The values below were calculated, not measured. They cover maximum gap near the Fermi level and maximum shift of a host atom for 12 point defects in crystals that contain tellurium and were obtained with PBEsol in GPAW.

| crystal | crystal structure | defect | max. gap near the Fermi level (eV) | max. shift of a host atom (Å) |
|---|---|---|---|---|
| ZnTe | P6_222 | Te vacancy, cell of 23 atoms | 0.443 | 1.639 |
| Ge4SnTe5 | Cm | Sn-on-Ge antisite (site 2 of 4), cell of 30 atoms | 0.248 | 0.118 |
| GeTe | R3m | Te vacancy, cell of 31 atoms | 0.238 | 0.668 |
| ScSbTe2Se | – | Se-on-Sb antisite, sheet, cell of 35 atoms | 0.639 | 0.430 |
| KNaLi2Te2 | Pmma | Te vacancy (site 1 of 2), cell of 23 atoms | 0.917 | 0.114 |
| InSb3Te6 | – | Te-on-Sb antisite (site 1 of 3), sheet, cell of 20 atoms | 0.253 | 0.092 |
| Cd4TeSe3 | P-43m | Te vacancy, cell of 31 atoms | 1.135 | 0.751 |
| Na2Te | antifluorite | Na-on-Te antisite, cell of 24 atoms | 0.640 | 0.159 |
| Ga2TeSe | – | Ga vacancy (next to 1 Ga and 3 Te), sheet, cell of 35 atoms | 0.237 | 0.473 |
| CdTe | wurtzite | H interstitial, cell of 37 atoms | 0.665 | 0.594 |
| Na2Li2TeSe | R3m | Se vacancy, cell of 23 atoms | 0.590 | 0.436 |
| BiSbTe2Se | – | Sb-on-Se antisite (next to 2 Bi and 4 Sb), sheet, cell of 20 atoms | 0.404 | 0.124 |

Of the crystals listed, the Te vacancy in ZnTe had the largest maximum shift of a host atom, 1.639 Å, and the Te-on-Sb antisite in InSb3Te6 the smallest maximum shift of a host atom, 0.092 Å. The data gave no sign of a clear link between maximum gap near the Fermi level and maximum shift of a host atom.